Calculations with LDA (VWN) in FLEUR MaX-R8.1 were carried out for 9 crystals of space group Fm-3m, and the resulting minimum direct gaps are collected in the table. All structures were relaxed with PBE before these calculations were carried out. No calculation is needed for the mean atomic mass, which is fixed by the formula of each crystal.

| crystal | mean atomic mass (u) | minimum direct gap (eV) |
|---|---|---|
| FePb2H6 | 52.9 | 0.7 |
| Cs2LiYCl6 | 57.4 | 4.7 |
| Cs2InAgCl6 | 70.1 | 0.8 |
| Ba2TiSnO6 | 53.7 | 2.7 |
| Sr2FeH6 | 26.3 | 1.1 |
| Cs2CdHgCl6 | 79.2 | 0.2 |
| BaTi2PbO6 | 53.6 | 1.8 |
| Ba2HfTiO6 | 59.7 | 2.3 |
| Ba2ZrTiO6 | 51.0 | 2.3 |

In terms of minimum direct gap, Cs2LiYCl6 comes out on top with 4.7 eV, and Cs2CdHgCl6 at the bottom with 0.2 eV. No clear relation between minimum direct gap and mean atomic mass is seen in this table.